# Table of gap between filled and empty levels and defect formation energy: oxygen interstitials in crystals that contain nitrogen

The table below gives the gap between filled and empty levels and defect formation energy of 8 oxygen interstitials in crystals that contain nitrogen. All values were calculated with PBE in VASP.

```json
[
  {"crystal": "ScGaN2", "crystal structure": "Cm", "defect": "O interstitial, +1% biaxial strain in the (11-20) plane, cell of 33 atoms", "gap between filled and empty levels (eV)": 1.9, "defect formation energy (eV)": -0.446},
  {"crystal": "Al2GaIn3N6", "crystal structure": "Cm", "defect": "O interstitial, cell of 37 atoms", "gap between filled and empty levels (eV)": 0.8, "defect formation energy (eV)": 0.144},
  {"crystal": "Sn3N4", "crystal structure": "P6_3/m", "defect": "O interstitial, cell of 29 atoms", "gap between filled and empty levels (eV)": 0.1, "defect formation energy (eV)": 0.280},
  {"crystal": "CaCN2", "crystal structure": "R-3m", "defect": "O interstitial, cell of 33 atoms", "gap between filled and empty levels (eV)": 2.7, "defect formation energy (eV)": 0.628},
  {"crystal": "Sc3In2N5", "crystal structure": "C2/m", "defect": "O interstitial, cell of 31 atoms", "gap between filled and empty levels (eV)": 1.5, "defect formation energy (eV)": 0.802},
  {"crystal": "GaAlN2", "crystal structure": "P3m1", "defect": "O interstitial, cell of 49 atoms", "gap between filled and empty levels (eV)": 2.7, "defect formation energy (eV)": 1.369},
  {"crystal": "Si5GeN8", "crystal structure": "Pm", "defect": "O interstitial, cell of 29 atoms", "gap between filled and empty levels (eV)": 3.8, "defect formation energy (eV)": 1.535},
  {"crystal": "Si3N4", "crystal structure": "P6_3/m", "defect": "O interstitial, cell of 29 atoms", "gap between filled and empty levels (eV)": 3.7, "defect formation energy (eV)": 1.684}
]
```

No crystal in the table exceeds the gap between filled and empty levels of the O interstitial in Si5GeN8, which is 3.8 eV, and none falls below that of the O interstitial in Sn3N4, which is 0.1 eV. There is a tendency for the gap between filled and empty levels to be larger when the defect formation energy is higher. Compare the O interstitial in Sn3N4 with the O interstitial in ScGaN2. The defect formation energy of the O interstitial in Sn3N4 is higher (0.280 eV against −0.446 eV), while its gap between filled and empty levels is smaller (0.1 eV against 1.9 eV), contrary to the tendency. Defect energies are given for neutral defects, where atoms are taken from or given to the pure elements.